**Table of formation energy, mean nearest-neighbour distance and density for crystals that contain germanium**

The table lists the formation energy, mean nearest-neighbour distance and density of 11 crystals that contain germanium, calculated with LDA in the unnamed plane-wave code. Unlike the other columns, the mean atomic mass comes directly from the formula, not from the calculations. Densities obtained with LDA are usually slightly too high, because the volumes are slightly smaller than measured.

```json
[
  {"crystal": "Si7GeSnC7", "structure": "R3m", "mean atomic mass (u)": 30, "formation energy (eV/atom)": 0.21, "mean nearest-neighbour distance (Å)": 1.937, "density (g/cm³)": 4.13},
  {"crystal": "GeSn", "structure": "NiAs type", "mean atomic mass (u)": 96, "formation energy (eV/atom)": 0.16, "mean nearest-neighbour distance (Å)": 2.849, "density (g/cm³)": 6.91},
  {"crystal": "SiGe", "structure": "zinc blende", "mean atomic mass (u)": 50, "formation energy (eV/atom)": 0.01, "mean nearest-neighbour distance (Å)": 2.380, "density (g/cm³)": 4.03},
  {"crystal": "Mo5Ge3", "structure": "I4/mcm", "mean atomic mass (u)": 87, "formation energy (eV/atom)": -0.18, "mean nearest-neighbour distance (Å)": 2.527, "density (g/cm³)": 9.98},
  {"crystal": "MnCoGe", "structure": "P6_3/mmc", "mean atomic mass (u)": 62, "formation energy (eV/atom)": -0.20, "mean nearest-neighbour distance (Å)": 2.354, "density (g/cm³)": 9.15},
  {"crystal": "ZrSiGe2Se8", "structure": "C2/m", "mean atomic mass (u)": 75, "formation energy (eV/atom)": -0.31, "mean nearest-neighbour distance (Å)": 2.466, "density (g/cm³)": 5.66},
  {"crystal": "TiGe", "structure": "R-3m", "mean atomic mass (u)": 60, "formation energy (eV/atom)": -0.39, "mean nearest-neighbour distance (Å)": 2.695, "density (g/cm³)": 6.52},
  {"crystal": "Ba2GeSn5", "structure": "Amm2", "mean atomic mass (u)": 118, "formation energy (eV/atom)": -0.52, "mean nearest-neighbour distance (Å)": 3.091, "density (g/cm³)": 6.84},
  {"crystal": "CoPdSiGe", "structure": "Pm", "mean atomic mass (u)": 67, "formation energy (eV/atom)": -0.55, "mean nearest-neighbour distance (Å)": 2.312, "density (g/cm³)": 8.37},
  {"crystal": "PdIrSiGe", "structure": "Pm", "mean atomic mass (u)": 100, "formation energy (eV/atom)": -0.58, "mean nearest-neighbour distance (Å)": 2.420, "density (g/cm³)": 11.31},
  {"crystal": "Ge2N2O", "structure": "Cmc2_1", "mean atomic mass (u)": 38, "formation energy (eV/atom)": -0.81, "mean nearest-neighbour distance (Å)": 1.776, "density (g/cm³)": 4.65}
]
```

Crystals with a higher mean atomic mass mostly have a larger mean nearest-neighbour distance as well, though not without exception. Compare PdIrSiGe and TiGe: the mean atomic mass is 100 u for PdIrSiGe and 60 u for TiGe, yet the mean nearest-neighbour distance of PdIrSiGe, 2.420 Å, is smaller than that of TiGe, 2.695 Å. Of all entries, Ba2GeSn5 has the largest mean nearest-neighbour distance, 3.091 Å, and Ge2N2O the smallest, 1.776 Å.